## Results for crystals that contain copper: minimum optical phonon frequency, bulk modulus and Drude plasma energy

The table below lists minimum optical phonon frequency, bulk modulus and Drude plasma energy for 14 crystals that contain copper, all calculated with PBE in VASP.

| crystal | min. optical phonon at Γ (cm⁻¹) | bulk modulus (GPa) | Drude plasma energy (eV) |
|---|---|---|---|
| MgCuSn (half-Heusler) | 155 | 64 | 6.8 |
| Al2CuAg (Imm2) | 89 | 100 | 6.6 |
| CuPdSn (I4/mmm) | 73 | 111 | 6.3 |
| Al4CuRh (I422) | 136 | 116 | 6.3 |
| NiCuSn (I4/mmm) | 91 | 119 | 5.9 |
| AlNiCu (P3m1) | 105 | 133 | 5.8 |
| AlNiCu2 (F-43m) | 164 | 148 | 7.7 |
| Al2CuRh (P4/mmm) | 125 | 152 | 6.0 |
| Al2CuRu (P4/mmm) | 135 | 157 | 5.5 |
| Ta2AlCu (Pmmm) | 75 | 169 | 4.7 |
| CoNiCu (I4mm) | 153 | 175 | 6.0 |
| TaCu2Ru (P4/mmm) | 134 | 200 | 4.4 |
| CuIr (WC type) | 98 | 235 | 5.9 |
| CuIrW2 (Pmm2) | 81 | 283 | 4.9 |

The highest Drude plasma energy in the table belongs to AlNiCu2, at 7.7 eV, and the lowest to TaCu2Ru, at 4.4 eV. Sorting by bulk modulus mostly sorts by Drude plasma energy in reverse: crystals with a higher bulk modulus generally show a lower Drude plasma energy. The trend breaks for AlNiCu2 and CuPdSn. With 148 GPa against 111 GPa, the bulk modulus of AlNiCu2 is higher, while its Drude plasma energy of 7.7 eV is higher than the 6.3 eV of CuPdSn.